The table below lists the elastic constant C44 and minimum optical phonon frequency of 6 crystals of space group R-3m that contain antimony, all calculated with PBE in the unnamed code.

```
crystal     C44 (GPa)  min. optical phonon at Γ (cm⁻¹)
MgGa2Sb2        16.27                            53.08
KSbS2           24.21                            36.81
Sb              28.06                           106.07
In2SbP          29.44                            69.42
InFe2Co4Sb      46.63                            78.37
B6Sb           131.54                           160.78
```

Crystals with a higher elastic constant C44 tend to have a higher minimum optical phonon frequency as well, although the trend is not without exceptions. One departure concerns KSbS2 and MgGa2Sb2. The elastic constant C44 is 24.21 GPa for KSbS2 and 16.27 GPa for MgGa2Sb2, while the minimum optical phonon frequency is 36.81 cm⁻¹ and 53.08 cm⁻¹ respectively, so the minimum optical phonon frequency of KSbS2 is lower despite the higher elastic constant C44. The minimum optical phonon frequency is highest for B6Sb and lowest for KSbS2, with values of 160.78 cm⁻¹ and 36.81 cm⁻¹ respectively.